Films that contain platinum: work function and surface energy

The table lists work function and surface energy for 14 films that contain platinum, calculated at the r2SCAN level with VASP 6.6.1.

| crystal | crystal structure | film | work function (eV) | surface energy (J/m²) |
|---|---|---|---|---|
| Sc2PtIr(110) | P4/mmm | 4.5 Å | 3.689 | 1.522 |
| PtRu3(100) | Imm2 | 8.1 Å | 4.769 | 3.089 |
| BaPt4Si4(001) | I4/m | 9.2 Å | 4.031 | 1.081 |
| BaPt(11-20) | NiAs type | 10.0 Å | 2.323 | 0.692 |
| Pd5PtSi3(010) | Amm2 | 5.6 Å | 4.711 | 1.588 |
| Ni2PtRu3(100) | Pmma | 7.4 Å | 5.092 | 2.600 |
| PtSi(010) | Pnma | 5.4 Å | 4.900 | 1.565 |
| Pt3Rh(111) | Cu3Au type | 9.0 Å | 5.637 | 1.800 |
| NiPtRu2(110) | Pmmm | 8.7 Å | 5.294 | 2.146 |
| Pt5Rh(110) | P4/mmm | 3.9 Å | 5.726 | 2.134 |
| Ti2GaPt2Sb(110) | I-42d | 8.6 Å | 4.224 | 1.799 |
| PtRu5(010) | Pmmn | 6.4 Å | 5.279 | 3.094 |
| Ti2PdPtSi2(100) | Pmn2_1 | 5.7 Å | 4.526 | 2.370 |
| BaPtSi3(100) | I4mm | 11.0 Å | 3.540 | 0.858 |

The surface energy is highest for PtRu5(010), at 3.094 J/m², and lowest for BaPt(11-20), at 0.692 J/m². A higher surface energy tends to go with a larger work function. PtRu3(100) and Pt3Rh(111) run against this trend. The surface energy of PtRu3(100) is higher (3.089 J/m² against 1.800 J/m²), but its work function is smaller (4.769 eV against 5.637 eV).